For 7 films with (10-10) faces, the net spin moment per atom and density of states near the Fermi level were computed with PBE. The program used was GPAW 26.7.0. The table summarises the results. All structures had been relaxed beforehand, using PBEsol.

| crystal | crystal structure | film | net moment per atom (μB) | DOS within 0.2 eV of the Fermi level (states/eV per atom) |
|---|---|---|---|---|
| CrTe(10-10) | – | 10 Å, Te at the surface | 1.9 | 0.57 |
| VSe(10-10) | NiAs type | 12.7 Å | 1.0 | 1.00 |
| Al2Co3Cu3(10-10) | R-3m | 5.8 Å | 0.4 | 0.88 |
| FeCo(10-10) | R-3m | 3.6 Å | 2.3 | 1.07 |
| Ta2VN3(10-10) | – | 8 Å, V at the surface | 0.2 | 0.62 |
| CoCu(10-10) | P-3m1 | 4.3 Å | 0.9 | 0.83 |
| Cr3Te2Se(10-10) | – | 10 Å, Se at the surface | 1.9 | 0.60 |

If we compare density of states near the Fermi level and net spin moment per atom, no consistent pattern emerges in this set. Among these crystals, the net spin moment per atom is largest for FeCo(10-10) and smallest for Ta2VN3(10-10), with values of 2.3 μB and 0.2 μB respectively.